**Crystals that contain chlorine: calculated volume per atom and density**

For 10 crystals that contain chlorine, the volume per atom and density listed here were calculated with PBE, using VASP.

```
crystal                     volume per atom (Å³)  density (g/cm³)
ZrCl5 (P-6m2)                              47.84             1.55
RbCrCl3 (cubic perovskite)                 40.89             1.98
PdCl4 (C2)                                 39.03             2.11
KCl (rock salt)                            32.49             1.91
Rb2ClF (R-3m)                              30.00             3.12
SnCl (P6/mmm)                              28.00             4.57
Al4Cl (P6/mmm)                             22.58             2.11
SmTa3Cl2 (P-3m1)                           22.22             9.52
AlCl2F (P6/mmm)                            20.59             2.36
Al2HCl (R-3m)                              15.19             2.47
```

With 47.84 Å³, ZrCl5 has the largest volume per atom in the table, and Al2HCl has the smallest, at 15.19 Å³. As a rule, the volume per atom tends to be smaller where the density is higher.

One exception is SnCl: its density is higher than that of AlCl2F (4.57 g/cm³ against 2.36 g/cm³), yet its volume per atom, 28.00 Å³, is larger than that of AlCl2F, 20.59 Å³. Although the atoms of SnCl take up more room than those of AlCl2F, their mean mass is higher, 77.1 u against 29.2 u, and this makes SnCl the denser crystal. In the comparison of Rb2ClF with Al4Cl, the tendency is also broken. Here Rb2ClF shows the higher density, 3.12 g/cm³ as opposed to 2.11 g/cm³, but a volume per atom of 30.00 Å³ that is larger than the 22.58 Å³ of Al4Cl. The higher density of Rb2ClF compared with Al4Cl comes from its heavier atoms, with a mean atomic mass of 56.3 u against 28.7 u, which more than offsets its larger volume per atom. Splitting the table, the 3 crystals that contain aluminium average 19.45 Å³ in volume per atom, and the rest 34.35 Å³.